**Crystals that contain carbon and their band gap and mean nearest-neighbour distance**

We calculated the band gap and mean nearest-neighbour distance of 13 crystals that contain carbon. The method was PBE+D3(BJ). The calculations ran in SIESTA 5.4.2. The mean atomic mass was not calculated. It is taken from the formula.

```
crystal     structure  band gap (eV)  mean nearest-neighbour distance (Å)  mean atomic mass (u)
SiPbC2           P3m1           0.22                                2.016                 64.83
SnC       zinc blende           0.79                                2.204                 65.36
GeSiC2           P3m1           1.63                                1.921                 31.18
Si3SnC4          Pmm2           0.85                                1.925                 31.38
SiSnC2           P3m1           0.97                                1.984                 42.70
Al4C3            R-3m           1.27                                1.966                 20.57
SiC              P3m1           1.74                                1.891                 20.05
SiC          wurtzite           2.30                                1.889                 20.05
In2CS            P3m1           0.00                                2.295                 68.43
Ag2CO3       P6_3/mmc           0.76                                1.709                 45.96
ZnCO3            R-3c           3.79                                1.468                 25.08
Si8Ge3C3           Cm           0.00                                2.092                 34.19
Ge3Sn8C3           Cm           0.00                                2.334                 85.97
```

As a rule, a larger mean nearest-neighbour distance goes with a smaller band gap in this table. Not every pair follows the trend. For Al4C3, the mean nearest-neighbour distance is 1.966 Å and the band gap is 1.27 eV. For Ag2CO3, they are 1.709 Å and 0.76 eV. So Al4C3 has the larger mean nearest-neighbour distance but the larger band gap. No crystal in the table has a mean nearest-neighbour distance above that of Ge3Sn8C3, which is 2.334 Å. No crystal has one below that of ZnCO3, which is 1.468 Å.